Notes on density and mean nearest-neighbour distance of crystals that contain yttrium

I ran SevenNet-0 calculations in SevenNet 0.13.0 for 12 crystals that contain yttrium and collected their density and mean nearest-neighbour distance in the table below.

| crystal | structure | density (g/cm³) | mean nearest-neighbour distance (Å) |
|---|---|---|---|
| YCu5 | P6/mmm | 7.53 | 2.573 |
| Y2HfO5 | Cmcm | 5.72 | 2.125 |
| YCo2Ge2 | I4/mmm | 7.33 | 2.485 |
| Y3O | P6_322 | 5.10 | 2.436 |
| GdY2Fe9 | R3m | 7.60 | 2.583 |
| YAgSn | P6_3mc | 7.23 | 2.911 |
| YV2AlO8 | I-4 | 4.34 | 1.823 |
| YNi2Si2 | I4/mmm | 5.81 | 2.455 |
| YScAl3N5 | Cm | 4.39 | 2.010 |
| YAuSn | P6_3mc | 9.29 | 2.890 |
| YB2 | P6/mmm | 5.02 | 2.176 |
| LuYPCl | R3m | 6.14 | 2.740 |

As a rule in this table, a larger mean nearest-neighbour distance goes together with a higher density. An exception is YAgSn: its mean nearest-neighbour distance is larger than that of GdY2Fe9 (2.911 Å against 2.583 Å), yet its density is lower (7.23 g/cm³ against 7.60 g/cm³). The mean nearest-neighbour distance is almost equal for YAgSn and YAuSn, 2.911 Å against 2.890 Å, yet the density differs clearly, 7.23 g/cm³ against 9.29 g/cm³. Among the entries, 3 crystals contain oxygen. Their mean density is 5.05 g/cm³, while the others average 6.70 g/cm³. These are calculated results only. They do not show whether all the crystals can be made, and some have never existed except on paper.